Point defects in crystals that contain silicon: gap between filled and empty levels and defect formation energy

In the following table, 7 point defects in crystals that contain silicon are compared by their gap between filled and empty levels and defect formation energy. These values come from calculations with PBE in Quantum ESPRESSO.

| crystal | crystal structure | defect | gap between filled and empty levels (eV) | defect formation energy (eV) |
|---|---|---|---|---|
| Si4PbC5 | R3m | Pb interstitial, cell of 31 atoms | 0.00 | 9.30 |
| SiSnC2 | P-4m2 | Si vacancy, cell of 31 atoms | 0.00 | 7.37 |
| Mg4SiSnO8 | P2/m | Si-on-Mg antisite (6-fold site), cell of 28 atoms | 1.23 | 4.95 |
| HfPdSi | Pnma | Si interstitial, cell of 25 atoms | 0.00 | 4.28 |
| Mg2SiGeN4 | Pc | N vacancy (site 4 of 4), cell of 31 atoms | 0.34 | 3.86 |
| SiGe3O8 | P2 | F interstitial, cell of 25 atoms | 0.92 | 3.77 |
| Sc2TiSiO7 | Cm | O interstitial, cell of 34 atoms | 3.65 | 1.06 |

When the crystals are compared, those with a larger gap between filled and empty levels usually show a lower defect formation energy, though there may be exceptions. An exception is the Si-on-Mg antisite in Mg4SiSnO8: its gap between filled and empty levels is larger than that of the N vacancy in Mg2SiGeN4 (1.23 eV against 0.34 eV), yet its defect formation energy is higher (4.95 eV against 3.86 eV). Taking only the 3 crystals that contain oxygen, the mean defect formation energy comes out as 3.26 eV, compared with 6.20 eV for the remaining ones. All defects considered here are neutral. Their energies refer to atoms exchanged with the pure elements.